# Transverse speed of sound, longitudinal speed of sound and elastic constant C33 of crystals of three elements

The table below lists the transverse speed of sound, longitudinal speed of sound and elastic constant C33 of 12 crystals of three elements, calculated with PET-OMat-S in UPET 0.3.1.

| crystal | transverse speed of sound (km/s) | longitudinal speed of sound (km/s) | C33 (GPa) |
|---|---|---|---|
| Ga5Sb4P (R3m) | 2.4 | 4.128 | 101.47 |
| Ga5BP6 (P3m1) | 3.6 | 6.241 | 186.58 |
| Mg5HgS6 (P3m1) | 2.5 | 5.099 | 81.04 |
| CaZnSn2 (P4/mmm) | 1.8 | 3.440 | 63.94 |
| TiCu2Ag (I-4m2) | 2.0 | 4.539 | 147.25 |
| Zn5Te2S3 (I-4m2) | 2.4 | 4.405 | 75.94 |
| HfTaSi (P3_212) | 2.5 | 4.565 | 300.19 |
| HfCdN2 (I4_1/amd) | 2.8 | 5.238 | 185.67 |
| NaAuSe (P4/nmm) | 1.1 | 2.548 | 55.91 |
| Ga4SbP3 (P6_3mc) | 3.0 | 5.151 | 146.88 |
| CaZn2Pd3 (P6/mmm) | 2.4 | 4.516 | 186.65 |
| V2SiN (P4/mmm) | 3.7 | 7.372 | 366.20 |

V2SiN has the highest transverse speed of sound, 3.7 km/s, and NaAuSe the lowest, 1.1 km/s. In most cases a crystal with a higher transverse speed of sound than another also has a higher longitudinal speed of sound.

Not every pair follows this. For Ga5Sb4P and TiCu2Ag the transverse speed of sound is 2.4 km/s and 2.0 km/s, and the longitudinal speed of sound is 4.128 km/s and 4.539 km/s, so Ga5Sb4P has the higher transverse speed of sound but the lower longitudinal speed of sound. The 3 crystals that contain phosphorus have a mean transverse speed of sound of 3.0 km/s, the others one of 2.4 km/s.